Survey of crystals of three elements: net spin moment per atom and band gap

Calculations with HSE06 in VASP 6.6.1 give the net spin moment per atom and band gap of the 16 crystals of three elements listed below. The crystal structures had been relaxed with r2SCAN before these calculations.

```
crystal	structure	net moment per atom (μB)	band gap (eV)
NiAsO4	I4_1md	0.167	1.18
TaFeO4	P2/c	0.833	3.30
AlMo4S8	F-43m	0.076	0.00
V3MoO8	C2/m	0.417	0.00
GaFeCo2	Heusler	1.385	0.00
BaMnO3	R3m	0.200	3.33
Cu2As2O7	C2/m	0.182	3.20
Cu6SiO8	F-43m	0.400	1.95
MnSiO3	R-3	0.000	5.28
Y3TiO6	P-62m	0.095	0.00
Ti4CrN5	I4/m	0.273	0.00
FePO4	P3_121	0.833	3.99
TiCu3O4	P2/m	0.125	1.90
TiIrO3	R3c	0.200	0.00
Mo3PbO8	Immm	0.333	0.00
Ba2NiF6	I4/mmm	0.222	5.45
```

Of all entries, GaFeCo2 shows the largest net spin moment per atom and MnSiO3 the smallest net spin moment per atom. Sorting by band gap leaves the net spin moment per atom without a recognisable pattern. Nearly the same band gap does not mean the same net spin moment per atom, as TaFeO4 (3.30 eV, 0.833 μB) and BaMnO3 (3.33 eV, 0.200 μB) show. For the net spin moment per atom, the mean is 1.017 μB over the 3 crystals that contain iron and 0.207 μB over all others.